Values of densities of states near the Fermi level are given for 12 crystals of space group P-3m1. They were obtained from rSCAN calculations run in VASP. Before the calculations reported here, each structure was relaxed using PBEsol. Mean atomic mass: computed from the formula, independent of the calculations.

| crystal | DOS within 0.2 eV of the Fermi level (states/eV per atom) | mean atomic mass (u) |
|---|---|---|
| CrAuTe2 | 0.338 | 126.0 |
| ScTiAl2O6 | 0.161 | 24.3 |
| CuPtSb2 | 0.320 | 125.5 |
| CuAu3Sn4 | 0.329 | 141.2 |
| CrCuTe2 | 0.282 | 92.7 |
| TiNb2O6 | 0.928 | 36.6 |
| Hf2NbN3 | 0.325 | 82.0 |
| CuPdSb2 | 0.373 | 103.4 |
| Ti2NbN3 | 0.432 | 38.4 |
| Sc3Ge2Cl | 0.232 | 52.6 |
| CrAgTe2 | 0.266 | 103.8 |
| SiGeSn | 0.024 | 73.1 |

Sorting by density of states near the Fermi level does not bring the values of mean atomic mass into any recognizable order.